Computed volume per atom, longitudinal speed of sound, Poisson's ratio and Debye temperature of crystals of space group P-6m2

Tabulated are calculated volume per atom, longitudinal speed of sound, Poisson's ratio and Debye temperature (PET-OMAD-S, UPET) for 6 crystals of space group P-6m2.

```
crystal,volume per atom (Å³),longitudinal speed of sound (km/s),Poisson's ratio,elastic Debye temperature (K)
TaNb3N4,10.7,7.43,0.239,653
ZrHf2MoN4,11.4,6.24,0.285,505
NiCu3,11.0,5.16,0.336,385
Mg7Zn,21.0,5.29,0.281,351
InCuAg2,17.0,3.78,0.348,238
Na8Mg3InPb4,28.8,2.96,0.235,188
```

Among these crystals, Na8Mg3InPb4 shows the largest volume per atom and TaNb3N4 the smallest, with 28.8 Å³ and 10.7 Å³. Volume per atom and Debye temperature tend to move in opposite directions across the table. ZrHf2MoN4 and NiCu3 run against this trend. The volume per atom of ZrHf2MoN4 is larger (11.4 Å³ against 11.0 Å³), but its Debye temperature is higher (505 K against 385 K).